# Young's modulus, minimum optical phonon frequency, effective electron mass and transverse speed of sound for a set of crystals of space group C2

The following table covers 9 crystals of space group C2. The Young's modulus, minimum optical phonon frequency, effective electron mass and transverse speed of sound given there were calculated in the unnamed code with PBEsol.

```
crystal      Young's modulus (GPa)  min. optical phonon at Γ (cm⁻¹)  electron mass (mₑ)  transverse speed of sound (km/s)
Al2Ag2TeSe3                     49                               26                0.12                               1.9
Zn2Cd2Te3Se                     50                               42                0.07                               1.8
AlPSe2S2                        36                               59                0.61                               2.1
Ga2Cu2Se3S                      85                               65                0.05                               2.5
LaYSi2O7                       122                               67                0.57                               3.2
Sn2CO6                          38                               75                0.32                               1.7
LaYTa2O8                       179                              110                1.32                               3.0
YAlSi2O7                       189                              110                0.48                               4.3
Ge2CO6                         101                              132                0.52                               3.1
```

There is a general tendency for the Young's modulus to be higher where the transverse speed of sound is higher. This does not hold for AlPSe2S2 and Zn2Cd2Te3Se. The transverse speed of sound of AlPSe2S2 is higher, at 2.1 km/s against 1.8 km/s, but its Young's modulus is lower, at 36 GPa against 50 GPa. The highest transverse speed of sound belongs to YAlSi2O7 (4.3 km/s), and the lowest transverse speed of sound to Sn2CO6 (1.7 km/s).